**Crystals of the CsCl type and their calculated Fermi velocity, maximum zone-centre phonon frequency without LO shift, lattice parameter a and density of states near the Fermi level**

Below, Fermi velocity, maximum zone-centre phonon frequency without LO shift, lattice parameter a and density of states near the Fermi level for 6 crystals of the CsCl type. All of it was calculated in the unnamed code at the PBEsol+SOC level.

```
crystal  mean Fermi velocity (×10⁵ m/s)  max. phonon at Γ, no LO shift (cm⁻¹)  a (Å)  DOS within 0.2 eV of the Fermi level (states/eV per atom)
ThBi                               3.37                                 104.1  3.880                                                      1.136
ThSb                               3.79                                 122.2  3.807                                                      1.000
ThSn                               3.11                                 117.6  3.822                                                      1.515
ThP                                5.05                                 208.5  3.506                                                      0.747
LaHg                               3.27                                  79.0  3.828                                                      1.361
ThAs                               4.53                                 146.2  3.602                                                      0.819
```

Maximum zone-centre phonon frequency without LO shift and lattice parameter a roughly move against each other: where the maximum zone-centre phonon frequency without LO shift is higher, the lattice parameter a is mostly smaller. Take ThBi and LaHg: the maximum zone-centre phonon frequency without LO shift is higher for ThBi (104.1 cm⁻¹ against 79.0 cm⁻¹), but the lattice parameter a is larger (3.880 Å against 3.828 Å).